## Data set on crystals of space group R3m: minimum direct gap, mean nearest-neighbour distance and formation energy

Calculated values of minimum direct gap, mean nearest-neighbour distance and formation energy are given for 6 crystals of space group R3m. All calculations were carried out in SIESTA 5.4.2 at the revPBE+D3(BJ) level.

```
crystal	minimum direct gap (eV)	mean nearest-neighbour distance (Å)	formation energy (eV/atom)
SrMgTeSe	2.201	2.93	-1.5424
CaMgTeSe	2.327	2.86	-1.5302
BaMgTeSe	2.059	2.99	-1.5075
RbIO3	2.036	2.14	-0.9237
RbClO3	4.764	1.85	-0.7713
ZnSiN2	0.836	1.78	-0.6578
```

- The mean nearest-neighbour distances roughly run against the formation energies, with the smaller mean nearest-neighbour distances found mostly among the crystals of higher formation energy.
- A counterexample is BaMgTeSe, whose formation energy (-1.5075 eV/atom) is higher than that of SrMgTeSe (-1.5424 eV/atom) but whose mean nearest-neighbour distance (2.99 Å) is larger than the value for SrMgTeSe (2.93 Å).
- In CaMgTeSe 2.86 Å, SrMgTeSe 2.93 Å, BaMgTeSe 2.99 Å, where one element is exchanged for successive members of the same group, the mean nearest-neighbour distance grows from each compound to the next.